Crystals that contain carbon: densities of states near the Fermi level

GPAW was used with r2SCAN to calculate the densities of states near the Fermi level of the 10 crystals that contain carbon tabulated below. The crystal structures had been relaxed beforehand with PBE, not with the method used for these calculations. The mean atomic mass is not a calculated result. It follows directly from the chemical formula.

```
crystal     structure  mean atomic mass (u)  DOS within 0.2 eV of the Fermi level (states/eV per atom)
CsB2C6           Amm2                    25                                                      0.223
Si3Ge2PbC2       P3m1                    58                                                      0.191
Si3GeC2          P3m1                    30                                                      0.228
Mn3SnC          Pm-3m                    59                                                      0.770
Zr2TaC3        I4/mmm                    67                                                      0.219
VMoC2            Pmma                    43                                                      0.603
KB2C6            Amm2                    15                                                      0.218
RbB2C6           Amm2                    20                                                      0.220
Si3Ge2SnC2       P3m1                    47                                                      0.200
Ti4GaBiC2       P-6m2                    62                                                      0.445
```

Of the crystals listed, Si3Ge2PbC2 has the lowest density of states near the Fermi level (0.191 states/eV per atom) and Mn3SnC the highest (0.770 states/eV per atom). No consistent link between mean atomic mass and density of states near the Fermi level is apparent in these data.